The following table contains calculated longitudinal speed of sound and Debye temperature for 8 crystals that contain zinc. The calculations used PBEsol as implemented in VASP.

```json
[
  {"crystal": "Zn3Pb (Cu3Au type)", "longitudinal speed of sound (km/s)": 2.7, "elastic Debye temperature (K)": 110.98},
  {"crystal": "ZnGeO2 (Pm)", "longitudinal speed of sound (km/s)": 3.3, "elastic Debye temperature (K)": 258.91},
  {"crystal": "Zn2HgSe2S (Imm2)", "longitudinal speed of sound (km/s)": 3.9, "elastic Debye temperature (K)": 227.75},
  {"crystal": "MgZn3CdSe5 (Imm2)", "longitudinal speed of sound (km/s)": 4.2, "elastic Debye temperature (K)": 240.07},
  {"crystal": "Zn3CdSe2S2 (Cmm2)", "longitudinal speed of sound (km/s)": 4.5, "elastic Debye temperature (K)": 273.30},
  {"crystal": "Zn4TeSeS2 (P-42m)", "longitudinal speed of sound (km/s)": 4.6, "elastic Debye temperature (K)": 286.27},
  {"crystal": "MgZn3Cd2S6 (P31m)", "longitudinal speed of sound (km/s)": 4.9, "elastic Debye temperature (K)": 287.05},
  {"crystal": "Hf4Zn3SnO12 (Im-3)", "longitudinal speed of sound (km/s)": 6.1, "elastic Debye temperature (K)": 463.54}
]
```

A higher longitudinal speed of sound tends to accompany a higher Debye temperature, though not in every case. Zn2HgSe2S departs from this tendency: its longitudinal speed of sound is higher than that of ZnGeO2 (3.9 km/s against 3.3 km/s), yet its Debye temperature is lower (227.75 K against 258.91 K). Of the crystals listed, Hf4Zn3SnO12 has the highest longitudinal speed of sound (6.1 km/s) and Zn3Pb the lowest (2.7 km/s).